The table that follows reports the elastic constant C13 and shear modulus of 8 crystals of space group R-3m, each calculated with MACE-MPA-0 in MACE.

| crystal | C13 (GPa) | shear modulus (GPa) |
|---|---|---|
| Ti2Nb2MoC5 | 213.38 | 178.0 |
| Ni3IrSi8 | 138.07 | 42.2 |
| Ga3InCd2O8 | 91.15 | 48.3 |
| Ga3AlN4 | 85.55 | 122.2 |
| InCuO2 | 83.16 | 32.0 |
| LaCuPO | 74.90 | 47.4 |
| LiSbO2 | 52.35 | 17.7 |
| BaAu4As2 | 33.59 | 9.8 |

Crystals with a higher elastic constant C13 tend to have a higher shear modulus as well. An exception is Ni3IrSi8: its elastic constant C13 is higher than that of Ga3AlN4 (138.07 GPa against 85.55 GPa), yet its shear modulus is lower (42.2 GPa against 122.2 GPa).